This entry collects density of states near the Fermi level and work function of 7 films that contain tellurium. We calculated everything with LDA, using GPAW. The structures used here were relaxed with PBE first.

```
crystal         crystal structure                     film  DOS within 0.2 eV of the Fermi level (states/eV per atom)  work function (eV)
Cu2TeSe(11-20)              P-6m2                   10.1 Å                                                       0.61                5.30
CdTe(110)               rock salt                    6.4 Å                                                       0.46                5.08
PdTe(11-20)                     –  10 Å, Pd at the surface                                                       0.59                5.07
PdTeSe(001)                  C2/m                   17.3 Å                                                       0.36                5.00
MnTe2(001)                   Pa-3                   12.8 Å                                                       0.60                4.91
PdSbTe(001)                 P2_13                   10.0 Å                                                       0.43                4.87
Na6SiTe(11-20)              P-6m2                   13.3 Å                                                       0.32                2.96
```

Roughly speaking, work function follows density of states near the Fermi level: a higher density of states near the Fermi level mostly goes with a larger work function. Not every pair follows it. For MnTe2(001) the density of states near the Fermi level is 0.60 states/eV per atom and for CdTe(110) it is 0.46 states/eV per atom, but the work function of MnTe2(001) (4.91 eV) is smaller than that of CdTe(110) (5.08 eV). The work function runs from 2.96 eV for Na6SiTe(11-20) up to 5.30 eV for Cu2TeSe(11-20).